**Maximum atomic spin moment and gap between filled and empty levels: carbon-doped crystals that contain nitrogen**

Here are 11 carbon-doped crystals that contain nitrogen. The maximum atomic spin moment and gap between filled and empty levels in each row come from r2SCAN calculations run in VASP 6.6.1.

```
crystal,crystal structure,defect,max. spin moment of an atom (μB),gap between filled and empty levels (eV)
Ge5SnN8,R-3m,"C-doped, cell of 28 atoms",0.330,0.000
InAlN2,R3m,"C-doped, cell of 28 atoms",0.250,0.000
Al2GaInN4,Cm,"C-doped, cell of 32 atoms",0.283,0.293
Hf3Ge3N8,Imm2,"C-doped, cell of 28 atoms",0.326,0.610
AlBN2,Pm,"C-doped, cell of 32 atoms",0.349,0.796
YScAl4N6,Cm,"C-doped, cell of 36 atoms",0.352,1.077
ScAlGa4N6,Cm,"C-doped, cell of 36 atoms",0.384,1.302
BN,–,"C-doped, sheet, cell of 32 atoms",0.315,1.304
LiGe2N3,Cmc2_1,"C-doped, cell of 36 atoms",0.389,1.306
Mg2SiGeN4,Pc,"C-doped, cell of 32 atoms",0.375,1.400
H4NF,P6_3mc,"C-doped, cell of 36 atoms",0.424,3.029
```

Crystals with a larger maximum atomic spin moment mostly have a larger gap between filled and empty levels too. C-doped AlBN2 and C-doped BN go against this. C-doped AlBN2 has the larger maximum atomic spin moment, 0.349 μB to 0.315 μB, while its gap between filled and empty levels of 0.796 eV is smaller than the 1.304 eV of C-doped BN. The maximum atomic spin moment ranges from 0.250 μB for C-doped InAlN2 up to 0.424 μB for C-doped H4NF.